## Computed bulk modulus, lattice parameter c, density and volume per atom across crystals of space group Cmc2_1 that contain phosphorus

The table below lists the bulk modulus, lattice parameter c, density and volume per atom of 6 crystals of space group Cmc2_1 that contain phosphorus, all calculated with GFN1-xTB in tblite.

```
crystal  bulk modulus (GPa)  c (Å)  density (g/cm³)  volume per atom (Å³)
B3PN2                   276   4.60            3.273                  7.73
B3AsP2                  159   5.39            3.797                 12.34
Al3AsP2                  69   6.44            2.815                 21.41
Al3As2P                  68   6.46            3.371                 21.49
In3AsP2                  63   7.00            4.927                 27.04
In3As2P                  58   7.04            5.283                 27.52
```

The ranking by lattice parameter c is the exact reverse of the ranking by bulk modulus, for every crystal in the table. Of all the crystals here, In3As2P has the largest lattice parameter c (7.04 Å), while B3PN2 has the smallest (4.60 Å).